Calculations with r2SCAN+rVV10 in VASP were carried out for 15 crystals of space group P-4m2, and the resulting band gap and mean nearest-neighbour distance are collected below. Mean atomic masses were determined from the formulae and are not outputs of the calculations.

```
crystal,band gap (eV),mean atomic mass (u),mean nearest-neighbour distance (Å)
SiSnC2,1.4,42.70,1.9812
NbAlO4,2.5,30.65,1.9105
Cd2TeS,0.9,96.12,2.6316
B2PN,0.7,16.65,1.7354
Hg2TeS,0.0,140.21,2.6516
In2PN,0.0,68.66,2.2965
HfTaC2,0.0,95.87,2.1034
In2SbAs,0.0,106.58,2.7039
AlGaBi2,0.0,128.67,2.7492
AlInAs2,1.2,72.91,2.5068
Mg2SeS,3.4,39.91,2.4818
Zr2CuSb3,0.0,101.88,2.8825
SiGe2C,0.0,46.34,2.1495
HgPbS2,0.7,117.98,2.6415
ZrSiGe2,0.0,66.14,2.4819
```

A general tendency is seen: as the mean nearest-neighbour distance becomes larger, the mean atomic mass mostly becomes higher too. One departure from this is found for Mg2SeS compared with HfTaC2. The mean nearest-neighbour distance is larger for Mg2SeS (2.4818 Å against 2.1034 Å), but the mean atomic mass is lower (39.91 u against 95.87 u). Values of the mean nearest-neighbour distance range from 1.7354 Å for B2PN to 2.8825 Å for Zr2CuSb3.